# On the formation energy and lattice parameter a of crystals of space group Imm2

Calculations with r2SCAN+SOC in the unnamed plane-wave code gave the formation energy and lattice parameter a listed here for 12 crystals of space group Imm2. The mean atomic mass came from the formula, not from the calculations.

| crystal | formation energy (eV/atom) | mean atomic mass (u) | a (Å) |
|---|---|---|---|
| Mg3SeS2 | -1.594 | 36.0 | 4.07 |
| Zn3SeS2 | -0.941 | 56.5 | 3.88 |
| HfTaNbC3 | -0.878 | 81.4 | 3.19 |
| Cd3SeS2 | -0.800 | 80.1 | 4.21 |
| HfTaVC3 | -0.761 | 74.4 | 3.13 |
| HfTaMoC3 | -0.608 | 81.9 | 3.16 |
| Hg3SeS2 | -0.261 | 124.1 | 4.23 |
| W4Si7Ge | -0.222 | 83.7 | 4.56 |
| HfAu7Pt | -0.222 | 194.7 | 4.16 |
| Cu2SnTe3 | -0.168 | 104.8 | 4.37 |
| W4Si3Ge5 | 0.011 | 98.6 | 4.64 |
| W4SiGe7 | 0.105 | 106.0 | 4.68 |

W4SiGe7 had the largest lattice parameter a, 4.68 Å, and HfTaVC3 the smallest, 3.13 Å. As a tendency, crystals with a larger lattice parameter a also showed a higher formation energy.

A counterexample was Mg3SeS2 compared with HfTaVC3. Its lattice parameter a of 4.07 Å exceeded the 3.13 Å of HfTaVC3, but its formation energy of -1.594 eV/atom was lower than the -0.761 eV/atom of HfTaVC3. Zn3SeS2 and HfTaMoC3 likewise departed from the tendency. With 3.88 Å, Zn3SeS2 had a larger lattice parameter a than HfTaMoC3, which had 3.16 Å, but the formation energy of Zn3SeS2 (-0.941 eV/atom) was lower than that of HfTaMoC3 (-0.608 eV/atom). The series Zn3SeS2 3.88 Å, Cd3SeS2 4.21 Å, Hg3SeS2 4.23 Å differed in one element only, taken down a group, and the lattice parameter a rose throughout.